Listed are 14 films that contain oxygen with their work function and density of states near the Fermi level, all calculated with PBE as implemented in CP2K 2026.2. The crystal structures were relaxed beforehand with PBEsol.

```
crystal        crystal structure    film  work function (eV)  DOS within 0.2 eV of the Fermi level (states/eV per atom)
IrO2(100)                 rutile  11.2 Å                 6.1                                                       0.80
Ti3O2(10-11)                R-3c   4.2 Å                 2.9                                                       0.74
NbRuO4(100)                 Cmmm  13.0 Å                 5.0                                                       0.70
CaCO(100)                   I4mm   5.4 Å                 2.6                                                       0.68
CoNiO2(11-20)               R-3m   8.3 Å                 4.3                                                       0.66
RhIrO4(010)                 Cmmm   6.4 Å                 6.2                                                       0.64
CuPtO2(110)                 Pmna   9.9 Å                 5.1                                                       0.61
ZrTi2N2O(110)               I4mm   4.4 Å                 2.4                                                       0.59
HfTi2N2O(110)               I4mm   8.7 Å                 2.3                                                       0.50
IrWO4(100)                  Cmmm  13.1 Å                 5.6                                                       0.48
RuO2(001)                 rutile  15.5 Å                 4.4                                                       0.48
CoPdO2(11-20)               R-3m   8.4 Å                 4.4                                                       0.46
Hf2CO(10-10)                R-3m   4.7 Å                 3.9                                                       0.43
W2CO(11-20)                 P3m1   5.9 Å                 4.3                                                       0.40
```

IrO2(100) has the highest density of states near the Fermi level in the table (0.80 states/eV per atom), and W2CO(11-20) has the lowest density of states near the Fermi level (0.40 states/eV per atom). Knowing the density of states near the Fermi level of a crystal here says little about its work function.